Lattice parameter a, maximum zone-centre phonon frequency without LO shift and minimum optical phonon frequency of crystals with the Heusler structure that contain platinum

Below are the lattice parameter a, maximum zone-centre phonon frequency without LO shift and minimum optical phonon frequency of 11 crystals with the Heusler structure that contain platinum. The calculations used PBEsol as implemented in VASP.

```
crystal	a (Å)	max. phonon at Γ, no LO shift (cm⁻¹)	min. optical phonon at Γ (cm⁻¹)
CaCdPt2	6.64	235.7	71.2
LiMg2Pt	6.37	366.1	162.4
LiIn2Pt	6.51	306.1	113.0
TiNi2Pt	5.87	208.4	146.8
AlCu2Pt	5.92	260.3	165.4
ScInPt2	6.51	220.7	65.7
LiCd2Pt	6.45	314.5	128.3
YPt2Sn	6.73	175.5	42.2
BeGaPt2	5.94	274.8	96.2
LiAl2Pt	6.04	431.1	196.7
LiGa2Pt	6.09	350.3	136.0
```

The lattice parameter a is largest for YPt2Sn, at 6.73 Å, and smallest for TiNi2Pt, at 5.87 Å. Crystals with a larger lattice parameter a mostly have a lower minimum optical phonon frequency. The tendency does not hold for LiMg2Pt and BeGaPt2. Although LiMg2Pt has a larger lattice parameter a (6.37 Å against 5.94 Å), its minimum optical phonon frequency of 162.4 cm⁻¹ is higher than the 96.2 cm⁻¹ of BeGaPt2. In the series LiAl2Pt 6.04 Å, LiGa2Pt 6.09 Å, LiIn2Pt 6.51 Å, one element moves down its group and the lattice parameter a rises at each step. The lattice parameter a hardly separates AlCu2Pt (5.92 Å) from BeGaPt2 (5.94 Å). Their minimum optical phonon frequencies, 165.4 cm⁻¹ and 96.2 cm⁻¹, are clearly apart.